Calculated values of the defect formation energy and maximum shift of a host atom are reported for 7 lithium vacancies. All calculations were performed with SIESTA 5.4.2 at the LDA level.

```
crystal  crystal structure                                                                              defect  defect formation energy (eV)  max. shift of a host atom (Å)
Li4IN                 R-3m                                          Li vacancy (6-fold site), cell of 23 atoms                          1.54                          0.605
Li3N                P6/mmm  Li vacancy (2-fold site), +1% biaxial strain in the (0001) plane, cell of 31 atoms                          3.26                          0.050
Li                    R-3m                 Li vacancy, +2% biaxial strain in the (111) plane, cell of 35 atoms                          0.69                          0.106
LiBr                I4/mmm                 Li vacancy, +2% biaxial strain in the (001) plane, cell of 31 atoms                          0.47                          0.113
LiAlH4              I4_1/a                                                        Li vacancy, cell of 59 atoms                          3.55                          0.166
LiH              rock salt                                                        Li vacancy, cell of 53 atoms                          3.23                          0.125
LiSrH3    cubic perovskite                                                        Li vacancy, cell of 39 atoms                          3.03                          0.056
```

Within this table, the defect formation energy shows no systematic dependence on the maximum shift of a host atom.

The defect energies are calculated for neutral defects, with atoms exchanged with the pure elements.